For 13 crystals of space group P1, the table gives the Poisson's ratio, volume per atom and formation energy. These are calculated values, obtained with MACE-MPA-0 in MACE.

| crystal | Poisson's ratio | volume per atom (Å³) | formation energy (eV/atom) |
|---|---|---|---|
| Rb8SiGeO8 | 0.40 | 21.5 | -1.888 |
| MgZn2CdO4 | 0.37 | 14.0 | -1.723 |
| CdCu2GeTe4 | 0.36 | 30.1 | -0.165 |
| MgZnCd2Te2Se2 | 0.33 | 30.8 | -0.689 |
| ScInSiGeO7 | 0.33 | 12.7 | -2.548 |
| RuOs3GeSn3 | 0.30 | 16.7 | 0.195 |
| AlGa2InSb4 | 0.29 | 31.3 | -0.147 |
| NaLi7B4O10 | 0.27 | 9.9 | -2.366 |
| ReWMo2As4P4 | 0.27 | 15.7 | -0.251 |
| Na2Ga2Si3GeO12 | 0.27 | 11.2 | -2.431 |
| MnReSb8 | 0.26 | 26.7 | 0.130 |
| TiSiSnO6 | 0.24 | 16.8 | -2.534 |
| SiGeSO3 | 0.19 | 17.5 | -1.859 |

Of all the crystals listed, Rb8SiGeO8 has the highest Poisson's ratio (0.40) and SiGeSO3 the lowest (0.19). Across the table, the Poisson's ratio does not follow the volume per atom in any obvious way. Taking only the 3 crystals that contain cadmium, the mean Poisson's ratio is 0.35. The remaining crystals average 0.28.